The table lists the maximum atomic spin moment, lattice parameter a and degree of spin polarisation near the Fermi level of 6 crystals of space group P-6m2 that contain sulfur, calculated with PBE+D3(BJ) in GPAW.

```
crystal    max. spin moment of an atom (μB)   a (Å)  degree of spin polarisation (%)
NbReS4                                0.205  3.2521                               10
TaReSe2S2                             0.292  3.2944                               21
TiReTe2S2                             0.336  3.3637                               25
VWTe2S2                               0.645  3.2643                               35
VSnTe2S2                              0.837  3.5759                               18
FeSbS4                                1.779  3.3956                               35
```

- VSnTe2S2 has the largest lattice parameter a in the table, 3.5759 Å. The smallest is that of NbReS4, 3.2521 Å.
- The table shows a broad positive relation between lattice parameter a and maximum atomic spin moment: a larger lattice parameter a usually accompanies a larger maximum atomic spin moment.
- Counter to this, TaReSe2S2 combines a larger lattice parameter a than VWTe2S2 (3.2944 Å against 3.2643 Å) with a smaller maximum atomic spin moment (0.292 μB against 0.645 μB).
- Within the table, the 3 crystals that contain rhenium show a mean lattice parameter a of 3.3034 Å, compared with 3.4119 Å for those that do not.